### Table of mean nearest-neighbour distance, surface energy and work function for films with (100) faces

This table holds calculated values for 10 films with (100) faces. It gives their mean nearest-neighbour distance, surface energy and work function. PBEsol in VASP 6.6.1 was used.

```
crystal        crystal structure   film  mean nearest-neighbour distance (Å)  surface energy (J/m²)  work function (eV)
LaSn2(100)                  Cmmm  4.5 Å                               3.0850                  0.954                3.33
BaSi(100)                   Cmcm  9.9 Å                               2.8452                  0.838                2.69
Al4RuMo(100)                Cmmm  9.0 Å                               2.5979                  1.773                4.42
NbWMo(100)                  Fmm2  7.9 Å                               2.5753                  3.606                4.14
Y3Ru(100)                   Pnma  3.6 Å                               2.7985                  1.178                2.85
NiCu6(100)                  C2/m  8.3 Å                               2.4489                  1.843                4.68
CuAg2Sn(100)              Pmn2_1  9.2 Å                               2.7694                  0.805                4.52
W2Mo3(100)                  C2/m  6.4 Å                               2.6029                  3.501                4.24
Ag2Pd(100)                  C2/m  9.2 Å                               2.7687                  1.206                4.81
LiZrSiAs(100)             P4/nmm  3.6 Å                               2.4925                  1.512                4.40
```

The mean nearest-neighbour distance is largest for LaSn2(100) (3.0850 Å) and smallest for NiCu6(100) (2.4489 Å). The surface energy and the mean nearest-neighbour distance tend to move in opposite directions. A higher surface energy mostly goes with a smaller mean nearest-neighbour distance. W2Mo3(100) is an exception. Its surface energy is higher than that of LiZrSiAs(100) (3.501 J/m² against 1.512 J/m²). But its mean nearest-neighbour distance is larger: 2.6029 Å against 2.4925 Å. A further exception is LaSn2(100) compared with CuAg2Sn(100). The surface energy of LaSn2(100) is higher, 0.954 J/m² compared with 0.805 J/m². Yet its mean nearest-neighbour distance, 3.0850 Å, is larger than the 2.7694 Å of CuAg2Sn(100).